### Computed volume per atom and density of states near the Fermi level across crystals of space group F-43m

For 10 crystals of space group F-43m, the volume per atom and density of states near the Fermi level were calculated in VASP 6.6.1 at the r2SCAN level and are listed below.

| crystal | volume per atom (Å³) | DOS within 0.2 eV of the Fermi level (states/eV per atom) |
|---|---|---|
| KMgNbWO6 | 12.4 | 0.261 |
| KCaNbWO6 | 12.5 | 0.234 |
| NiCu2Sn | 13.5 | 0.355 |
| NiAu2Sn | 16.8 | 0.497 |
| Li2GaAu | 14.6 | 0.284 |
| Na2AlIn | 22.3 | 0.118 |
| MgAgAuSn | 19.2 | 0.282 |
| Mg2ZnTl | 21.2 | 0.410 |
| KSrNbWO6 | 12.7 | 0.235 |
| Li2AuSb | 17.6 | 0.053 |

At the top of the density of states near the Fermi level range sits NiAu2Sn with 0.497 states/eV per atom. At the bottom is Li2AuSb with 0.053 states/eV per atom. No clear relation between density of states near the Fermi level and volume per atom shows up in this table. Mean density of states near the Fermi level: 0.378 states/eV per atom for the 3 crystals that contain tin, 0.228 states/eV per atom for all others.